**Computed lattice parameter a and band gap across crystals of space group Pmm2 that contain oxygen**

We report the lattice parameter a and band gap of 6 crystals of space group Pmm2 that contain oxygen, calculated at the PBE+D3(BJ) level with the unnamed code.

```
crystal    a (Å)  band gap (eV)
MgSn3O4     3.81            0.5
Sn3PbO4     3.89            0.3
HfTi2GeO8   3.09            2.3
CdSn3O4     3.82            0.0
CuSn3O4     3.94            0.0
ZnSn3O4     3.81            0.6
```

In general, lattice parameter a falls as band gap rises in this set. This does not hold for Sn3PbO4 and CdSn3O4: Sn3PbO4 has the larger band gap (0.3 eV against 0.0 eV), but its lattice parameter a is larger (3.89 Å against 3.82 Å).